Using the unnamed code at the PBE level, the density and volume per atom were obtained for 14 crystals of space group I4/mmm that contain hydrogen. They are listed below. The mean atomic mass column is obtained from the formula, not from the calculations.

```
crystal,mean atomic mass (u),density (g/cm³),volume per atom (Å³)
Hf5H2,127.78,11.89,17.9
Mo3H,72.21,9.56,12.5
TiTl2H4,65.81,7.68,14.2
CaTl2H2,90.17,6.79,22.1
Sn4H,95.17,6.16,25.6
TaH4,37.00,5.89,10.4
SnH2,40.24,5.11,13.1
In2SiH2,51.95,5.11,16.9
GaH,35.37,4.97,11.8
Zr2H3,37.09,4.61,13.4
In2H5,33.53,2.92,19.0
Al2H,18.32,1.62,18.7
Ca3H,30.31,1.48,34.0
H,1.01,0.10,15.9
```

On the whole, the density is higher where the mean atomic mass is higher. Compare Sn4H with Mo3H: the mean atomic mass is 95.17 u and 72.21 u respectively, so Sn4H has the higher mean atomic mass, yet its density is lower (6.16 g/cm³ against 9.56 g/cm³). The volume per atom of Sn4H is 25.6 Å³, compared with 12.5 Å³ for Mo3H. This larger volume outweighs its heavier atoms, so Sn4H is the less dense.